This table holds calculated values of minimum direct gaps for 13 crystals that contain nitrogen. The calculations used optB88-vdW and were run in VASP 6.6.1. Structures used here come from earlier relaxations with PBEsol. No calculation was needed for the mean atomic mass, which follows from the formula.

```
crystal   structure  minimum direct gap (eV)  mean atomic mass (u)
Hf2GeN4      P2_1/m                    1.634                 69.38
ScInN2     I4_1/amd                    1.813                 46.95
InAlN2         R-3m                    2.295                 42.45
InAlN2          R3m                    0.921                 42.45
Sc2InN3        Immm                    1.669                 41.13
Sc3InN4        R-3m                    1.678                 38.21
Sc5InN6        C2/m                    1.271                 35.30
GaAlN2       P4/mmm                    2.247                 31.18
ScAlGaN3       I4mm                    0.858                 30.61
Ca3BN3       P4/mmm                    0.602                 24.72
ScAl2N3       I-4m2                    2.572                 23.49
Si3N4        P6_3/m                    4.624                 20.04
B2PN            R3m                    1.547                 16.65
```

The mean atomic mass and the minimum direct gap show no clear relation in this table. At the top of the minimum direct gap range stands Si3N4 with 4.624 eV. At the bottom stands Ca3BN3 with 0.602 eV.